# Worked example: density and lattice parameter a of crystals of space group I4/mmm that contain nitrogen

The table below lists the density and lattice parameter a of 9 crystals of space group I4/mmm that contain nitrogen, all calculated with LDA in SIESTA.

```
crystal     density (g/cm³)  a (Å)
Nb4N3                 8.489  4.350
Hf2Mo3N5             11.420  3.073
Hf4TiN5              12.765  3.126
Hf2Ru3N5             11.944  3.054
W4N3                 17.047  4.209
Sr2ZnN2               4.978  3.763
Hf2Ti3C2N3            9.063  3.101
SrN2                  4.475  3.717
FeN                   7.406  2.813
```

Of the crystals in the table, Nb4N3 has the largest lattice parameter a, 4.350 Å, and FeN has the smallest, 2.813 Å. For these crystals, the density and the lattice parameter a appear to vary independently of each other. Split the table into the 4 crystals that contain hafnium and the rest. The mean lattice parameter a is 3.088 Å in the first group and 3.770 Å in the second.